Magnesium-doped crystals that contain silicon: substitution energy and change in volume per atom

The table lists substitution energy and change in volume per atom for 9 magnesium-doped crystals that contain silicon, calculated with r2SCAN in VASP 6.6.1.

| crystal | crystal structure | defect | substitution energy (eV) | change in volume (%) |
|---|---|---|---|---|
| Si4GeSn | P3m1 | Mg-doped, cell of 36 atoms | 1.105 | -0.5 |
| TiSi | Cmmm | Mg-doped, cell of 32 atoms | 1.551 | 0.3 |
| Si3C | R3m | Mg-doped, cell of 28 atoms | -1.350 | 1.3 |
| SiC | zinc blende | Mg-doped, cell of 54 atoms | 4.286 | 1.3 |
| Si5Ge2C | I-4 | Mg-doped, cell of 32 atoms | 2.547 | 1.8 |
| Al2SiO5 | P-1 | Mg-doped, cell of 32 atoms | 3.707 | 1.8 |
| Si4Ge | Cm | Mg-doped, cell of 30 atoms | 2.280 | 1.8 |
| HfTi2TaSi8 | Pm | Mg-doped, cell of 24 atoms | 2.478 | 1.9 |
| Si7Ge | R-3m | Mg-doped, cell of 32 atoms | -0.004 | 2.1 |

Change in volume per atom ranges from -0.5 % for Mg-doped Si4GeSn to 2.1 % for Mg-doped Si7Ge. In this set, substitution energy does not follow change in volume per atom in any clear way. The defects are treated as neutral, with energies for atom exchange against the pure elements.